The table lists the calculated elastic constant C12 and Young's modulus of 10 elemental crystals. All values were obtained with SevenNet-l3i5 in SevenNet.

| crystal | structure | C12 (GPa) | Young's modulus (GPa) |
|---|---|---|---|
| C | diamond | 271.40 | 890.66 |
| Ta | bcc | 177.64 | 61.71 |
| Ni | fcc | 183.30 | 227.59 |
| Ge | diamond | 43.94 | 70.11 |
| Se | Pm-3m | 66.04 | 28.74 |
| Tc | hcp | 265.99 | 152.66 |
| Ti | hcp | 110.57 | 48.70 |
| Ir | fcc | 300.47 | 329.91 |
| Sn | diamond | 22.81 | 16.63 |
| Th | fcc | 44.90 | 55.37 |

The elastic constants C12 and Young's moduli in the table are broadly correlated: crystals with a higher elastic constant C12 mostly show a higher Young's modulus. An exception to this trend is Ti: its elastic constant C12 is higher than that of Ge (110.57 GPa vs 43.94 GPa), yet its Young's modulus is lower (48.70 GPa vs 70.11 GPa). The highest Young's modulus in the table is found for C, at 890.66 GPa, and the lowest for Sn, at 16.63 GPa.